# Crystals of three elements: calculated shear modulus and volume per atom

Using UPET with PET-OMAD-S, shear modulus and volume per atom were calculated for 8 crystals of three elements. The table gives the results.

```
crystal,structure,shear modulus (GPa),volume per atom (Å³)
K4HI3,Pm-3m,6.8,40.22
Cd2Pb3Te5,C2/m,18.6,30.63
Si5Ge6Sn,P-4m2,38.4,22.30
In3BP4,R3m,28.6,21.84
PdSeS,Pca2_1,20.9,19.77
Hf2SiGe3,C2,82.9,16.90
PtAsN,P2_13,109.3,13.21
YSc2N3,C2/m,141.7,12.19
```

Of all entries, YSc2N3 has the highest shear modulus (141.7 GPa) and K4HI3 the lowest (6.8 GPa). A larger volume per atom tends to come with a lower shear modulus in this set. Compare Si5Ge6Sn with PdSeS. The volume per atom of Si5Ge6Sn is 22.30 Å³, that of PdSeS 19.77 Å³, and yet the shear modulus of Si5Ge6Sn (38.4 GPa) is higher than that of PdSeS (20.9 GPa).